The table holds surface energy, electron affinity and band gap for 13 films that contain thallium. The values come from PBE calculations run in Quantum ESPRESSO.

```
crystal,crystal structure,film,surface energy (J/m²),electron affinity (eV),band gap (eV)
VTlC2(11-20),R3m,3.5 Å,1.2,3.8,0.264
CsTlICl(110),P4mm,10.5 Å,0.1,2.1,2.921
Tl3ICl2(11-20),P-6m2,4.6 Å,0.1,2.6,2.846
Cs2TlFeF6(110),Fm-3m,6.6 Å,0.2,3.8,1.673
AlGaTlP3(010),Imm2,8.0 Å,0.6,4.1,1.131
TlMo3Te3(0001),P6_3/m,9.2 Å,0.7,4.3,0.190
TaTlS3(010),Pnma,3.5 Å,0.2,5.1,1.259
TlCl(001),rock salt,13.1 Å,0.1,2.5,3.042
TlBiSeS(100),C2/m,22.6 Å,0.1,3.5,0.664
GaTlTeSe(100),P4/mbm,12.7 Å,0.1,4.7,0.683
V2Tl4O7(10-10),P-3m1,15.8 Å,0.2,3.0,2.716
TlI(110),rock salt,15.1 Å,0.1,3.0,2.448
TlAgTe(010),Pnma,9.9 Å,0.2,3.5,1.242
```

Where the band gap is larger, the electron affinity is mostly smaller. TaTlS3(010) and VTlC2(11-20) do not fit. The band gap is larger for TaTlS3(010) (1.259 eV against 0.264 eV), while the electron affinity of TaTlS3(010) is larger (5.1 eV against 3.8 eV). Mean electron affinity: 2.4 eV for the 3 crystals that contain chlorine, 3.9 eV for the rest. Electron affinity ranges from 2.1 eV for CsTlICl(110) to 5.1 eV for TaTlS3(010).